# Results for films with (11-20) faces: density of states near the Fermi level and work function

For 9 films with (11-20) faces I calculated the density of states near the Fermi level and work function with RPBE, using GPAW, and the following table sets out the results. For the structures I relied on a prior relaxation with PBE, a separate method from the one behind these numbers.

| crystal | crystal structure | film | DOS within 0.2 eV of the Fermi level (states/eV per atom) | work function (eV) |
|---|---|---|---|---|
| BaZrO2(11-20) | R3m | 3.7 Å | 0.7 | 2.048 |
| HfGa(11-20) | WC type | 7.8 Å | 0.8 | 3.082 |
| ScVC2(11-20) | R-3m | 9.2 Å | 0.3 | 3.328 |
| VN(11-20) | WC type | 4.1 Å | 1.0 | 3.846 |
| TaSiC2(11-20) | P6_3mc | 4.8 Å | 0.3 | 4.050 |
| CoRh(11-20) | WC type | 6.6 Å | 1.3 | 4.251 |
| Al2AsP(11-20) | R-3m | 12.7 Å | 0.3 | 4.480 |
| RuBiO3(11-20) | R3c | 8.7 Å | 0.7 | 4.522 |
| AuSbTe2(11-20) | R3m | 8.3 Å | 0.6 | 4.925 |

Knowing the density of states near the Fermi level of a crystal in this table tells us little about its work function.